For 10 point defects in crystals that contain lanthanum, maximum gap near the Fermi level and distance to the site's neighbours as calculated with r2SCAN using VASP.

```
crystal,crystal structure,defect,max. gap near the Fermi level (eV),mean distance to neighbours (Å)
La4Se3O4,Amm2,"Sb-doped, cell of 33 atoms",0.30,3.376
KLaTi2O6,P4/mmm,4.17% N,1.36,2.000
BaLaAlS4,P2_1/m,"Sn-doped, cell of 28 atoms",1.45,2.485
CaLa2RuO6,R-3,"Ga-doped, cell of 40 atoms",1.68,2.007
LaBr3,P6_3/m,"S-doped, cell of 24 atoms",2.20,2.998
SrLaAlO4,I4mm,"Hg-doped, cell of 35 atoms",2.59,2.193
KLaO2,R-3m,14.3% Zr,4.20,2.174
La2TaNbO8,C2,"Y-doped, cell of 24 atoms",4.21,2.406
LaYTa2O8,C2,"Zr-doped, cell of 24 atoms",4.43,2.024
La2YAlO6,R-3,"Ca-doped, cell of 40 atoms",4.84,2.265
```

Sb-doped La4Se3O4 has the largest distance to the site's neighbours (3.376 Å), and KLaTi2O6 with 4.17% N has the smallest distance to the site's neighbours (2.000 Å). Distance to the site's neighbours and maximum gap near the Fermi level show no clear relation in this table. Despite close distance to the site's neighbours values of 2.007 Å and 2.024 Å, Ga-doped CaLa2RuO6 and Zr-doped LaYTa2O8 differ clearly in maximum gap near the Fermi level: 1.68 eV and 4.43 eV.